# Table of maximum gap near the Fermi level and maximum atomic spin moment for point defects in crystals that contain oxygen

The table lists the maximum gap near the Fermi level and maximum atomic spin moment of 10 point defects in crystals that contain oxygen, calculated with WC in SIESTA. Before these calculations, the structures had been relaxed with a different method, PBEsol.

| crystal | crystal structure | defect | max. gap near the Fermi level (eV) | max. spin moment of an atom (μB) |
|---|---|---|---|---|
| YVO4 | I4_1/amd | Ti-doped, cell of 36 atoms | 2.9 | 0.17 |
| Ba2CuBrO2 | R-3m | Ba vacancy, cell of 23 atoms | 2.6 | 0.28 |
| Ba2TiSnO6 | Amm2 | Sn vacancy, cell of 39 atoms | 2.5 | 0.33 |
| AlGa2InO6 | R3 | Ga vacancy (site 1 of 2), cell of 39 atoms | 2.6 | 0.36 |
| ZnCdGe2O6 | R3 | Ge vacancy (site 2 of 2), cell of 39 atoms | 1.5 | 0.49 |
| SrLaGaO4 | Imm2 | Ga-on-Sr antisite, −1.5% biaxial strain in the (100) plane, cell of 35 atoms | 1.9 | 0.51 |
| LiTaO3 | Cmcm | Mo-doped, cell of 30 atoms | 2.2 | 0.76 |
| HfTi2VO8 | P2/m | O interstitial, cell of 25 atoms | 1.0 | 0.93 |
| Li2TaNbO6 | R3 | Re-doped, cell of 40 atoms | 1.9 | 1.15 |
| Ba2TiMnO6 | Fm-3m | Pb-doped, cell of 40 atoms | 0.9 | 2.52 |

Crystals with a larger maximum gap near the Fermi level tend to have a smaller maximum atomic spin moment. The tendency does not hold for Mo-doped LiTaO3 and the Ge vacancy in ZnCdGe2O6. The maximum gap near the Fermi level of Mo-doped LiTaO3, 2.2 eV, is larger than that of the Ge vacancy in ZnCdGe2O6, 1.5 eV, but its maximum atomic spin moment, 0.76 μB, is larger than the 0.49 μB of the Ge vacancy in ZnCdGe2O6. Of the crystals listed, Ti-doped YVO4 has the largest maximum gap near the Fermi level, 2.9 eV, and Pb-doped Ba2TiMnO6 has the smallest, 0.9 eV. The 3 crystals that contain titanium have a mean maximum gap near the Fermi level of 1.5 eV. For the others the mean is 2.2 eV.